For 6 crystals that contain vanadium, the following table gives the elastic constant C33, maximum zone-centre phonon frequency without LO shift, volume per atom and formation energy. All values were calculated with PET-OMat-S+D3(BJ), using UPET 0.3.1.

| crystal | structure | C33 (GPa) | max. phonon at Γ, no LO shift (cm⁻¹) | volume per atom (Å³) | formation energy (eV/atom) |
|---|---|---|---|---|---|
| ZrVSnS6 | P3m1 | 43.8 | 374.08 | 20.383 | -0.99 |
| VSnS4 | P3m1 | 38.6 | 381.51 | 19.946 | -0.65 |
| V2Sn2SeS7 | P3m1 | 42.3 | 387.00 | 20.101 | -0.64 |
| LuVS4 | I4_1/amd | 126.8 | 514.44 | 22.518 | -1.25 |
| V3In3N8 | P-6 | 223.4 | 897.88 | 14.798 | -0.24 |
| VInC2 | P6_3mc | 242.3 | 899.32 | 13.788 | 0.71 |

Crystals with a higher maximum zone-centre phonon frequency without LO shift mostly have a higher elastic constant C33 as well. The tendency has exceptions. One is VSnS4, which has a higher maximum zone-centre phonon frequency without LO shift than ZrVSnS6 (381.51 cm⁻¹ against 374.08 cm⁻¹) but an elastic constant C33 of 38.6 GPa, lower than the 43.8 GPa of ZrVSnS6.